**Crystals that contain cadmium and their calculated longitudinal speed of sound, elastic constant C33 and density**

I used MACE with MACE-MPA-0 to calculate the longitudinal speed of sound, elastic constant C33 and density of 12 crystals that contain cadmium, and the table lists the results.

| crystal | longitudinal speed of sound (km/s) | C33 (GPa) | density (g/cm³) |
|---|---|---|---|
| GaCd2Ni3 (P4/mmm) | 4.294 | 138 | 9.063 |
| Mn2CdFe4Ge (R-3m) | 4.733 | 212 | 8.379 |
| CdCoO2 (P4/mmm) | 6.080 | 262 | 6.969 |
| CdHg2S3 (P3m1) | 3.320 | 80 | 6.282 |
| Cd2Hg2TeS3 (P3m1) | 3.144 | 72 | 6.030 |
| Ga2CdO4 (R3m) | 5.279 | 191 | 5.995 |
| TiCdSeO2 (P4/mmm) | 5.365 | 95 | 5.639 |
| Mg2ZnCdO4 (R-3m) | 6.486 | 270 | 5.625 |
| Mg2ZnCdSe4 (R-3m) | 4.339 | 109 | 5.311 |
| BeCd4Se5 (I-4) | 3.593 | 61 | 5.260 |
| MgCdO2 (P3m1) | 5.241 | 176 | 4.827 |
| Mg3Cd2Te2Se3 (R3m) | 3.726 | 68 | 4.214 |

As a tendency, the elastic constant C33 and the longitudinal speed of sound rise together: the crystals whose elastic constant C33 is higher are mostly those whose longitudinal speed of sound is higher. The tendency does not hold for Mn2CdFe4Ge and TiCdSeO2. The elastic constant C33 is 212 GPa for Mn2CdFe4Ge and 95 GPa for TiCdSeO2, so it is higher for Mn2CdFe4Ge, whereas the longitudinal speed of sound of Mn2CdFe4Ge (4.733 km/s) is lower than that of TiCdSeO2 (5.365 km/s). The elastic constant C33 is highest for Mg2ZnCdO4 and lowest for BeCd4Se5, with values of 270 GPa and 61 GPa. Taking the 5 crystals that contain oxygen as a group, I obtain a mean elastic constant C33 of 199 GPa, against 106 GPa for all other entries.